The table below lists the density, mean nearest-neighbour distance and formation energy of 11 crystals of three elements, all calculated with PET-OMat-S in UPET.

```
crystal	density (g/cm³)	mean nearest-neighbour distance (Å)	formation energy (eV/atom)
Ta8Ni3Pt (P422)	15.555	2.571	-0.2885
In4As3P (Cm)	5.144	2.635	-0.2258
Al5As2N3 (I-4m2)	3.683	2.057	-0.7297
Si2GePb5 (Cm)	7.001	2.764	0.3802
Mn3Zn2Ga (P4/mmm)	7.439	2.639	-0.0407
CuSbSe2 (P3m1)	5.356	2.516	-0.0239
CsRbCl8 (Pc)	2.366	2.484	-1.0673
Ba3B2N4 (P2_12_12_1)	4.551	1.826	-1.0627
Cd3HgS4 (P3m1)	5.240	2.575	-0.5163
Al6NiAg (P-6m2)	4.154	2.522	-0.0311
MnCuTe2 (P-3m1)	7.097	2.803	-0.0905
```

On the whole, density and mean nearest-neighbour distance go together here: where the density is higher, the mean nearest-neighbour distance is usually larger too. Exceptions exist. Take Ta8Ni3Pt: its density, 15.555 g/cm³, is higher than that of Si2GePb5, 7.001 g/cm³. Yet its mean nearest-neighbour distance, 2.571 Å, is smaller than that of Si2GePb5, 2.764 Å. A further exception is CuSbSe2 compared with In4As3P. Its density is higher, 5.356 g/cm³ against 5.144 g/cm³, but its mean nearest-neighbour distance of 2.516 Å is smaller than the 2.635 Å of In4As3P. At the top end of the density range sits Ta8Ni3Pt with 15.555 g/cm³, and at the bottom end sits CsRbCl8 with 2.366 g/cm³.